A table of maximum zone-centre phonon frequency without LO shift, bulk modulus and mean nearest-neighbour distance for crystals of space group P-6m2

For this exercise we took 7 crystals of space group P-6m2 and calculated their maximum zone-centre phonon frequency without LO shift, bulk modulus and mean nearest-neighbour distance with PBE+D3, using CP2K. The results are in the table. We did not calculate the mean atomic mass. It came straight from the formula of each crystal.

```
crystal    max. phonon at Γ, no LO shift (cm⁻¹)  bulk modulus (GPa)  mean nearest-neighbour distance (Å)  mean atomic mass (u)
AlBAsN                                      954               71.10                               1.8789                 31.68
AlBSbN                                      914               63.53                               2.0104                 43.39
InBPN                                       733               64.09                               1.9804                 42.65
GaInTeSe                                    300               27.00                               2.6254                 97.78
In2SeS                                      270               30.24                               2.6095                 85.17
Ba2Ag2AsP                                   196               46.85                               2.9058                 99.38
Ba2Ag2BiP                                   159               39.09                               3.0080                121.73
```

In this table, the crystals stood in the same order whether we sorted by mean atomic mass or by mean nearest-neighbour distance. No crystal broke the pattern. Looking down the mean nearest-neighbour distance column, we found the largest value for Ba2Ag2BiP (3.0080 Å) and the smallest for AlBAsN (1.8789 Å).